### Calculated substitution energy and maximum gap near the Fermi level of point defects in crystals that contain mercury

This table gives calculated values of substitution energy and maximum gap near the Fermi level for 13 point defects in crystals that contain mercury. The calculations were done with r2SCAN in VASP.

```
crystal,crystal structure,defect,substitution energy (eV),max. gap near the Fermi level (eV)
ZnHgS2,R3m,"Sb-doped, cell of 28 atoms",3.00,0.996
Cd2HgF6,P-3m1,"Cu-doped, cell of 36 atoms",2.71,1.428
Cd3HgSe2S2,Pmm2,"P-doped, cell of 32 atoms",1.94,0.710
MgHgS2,Cm,"Zn-doped, cell of 32 atoms",1.40,1.420
Zn2Cd3HgS6,Cm,"In-doped, cell of 36 atoms",0.91,1.280
Mg2Zn2Hg3Te7,Cm,"Al-doped, cell of 28 atoms",0.83,0.839
K4HgP2,R-3m,"Na-doped, cell of 28 atoms",0.27,1.266
Ag2HgGeTe3S,Cm,"Br-doped, cell of 32 atoms",0.14,0.233
MgHgTeSe,R3m,"I-doped, cell of 32 atoms",0.10,0.450
Cu2HgSiTe4,I-42m,"Ge-doped, cell of 40 atoms",0.02,0.215
CdHgTeS,P-4m2,"Cl-doped, cell of 32 atoms",-0.30,0.233
HgS,zinc blende,"Pb-doped, cell of 32 atoms",-0.33,0.441
ZnHg2Te3,C2,"Li-doped, cell of 24 atoms",-0.89,0.725
```

Of the crystals in the table, Sb-doped ZnHgS2 has the highest substitution energy, at 3.00 eV, and Li-doped ZnHg2Te3 has the lowest, at -0.89 eV. There is a tendency here: the higher the substitution energy, the larger the maximum gap near the Fermi level. It does not hold for every pair. Compared with Li-doped ZnHg2Te3, Br-doped Ag2HgGeTe3S has the higher substitution energy (0.14 eV against -0.89 eV), yet its maximum gap near the Fermi level of 0.233 eV is smaller than the 0.725 eV of Li-doped ZnHg2Te3. Averaged over the 6 crystals that contain tellurium, the substitution energy is -0.02 eV, compared with 1.41 eV for the remaining crystals. Each defect is neutral, and its energy is given for atoms exchanged with the pure elements.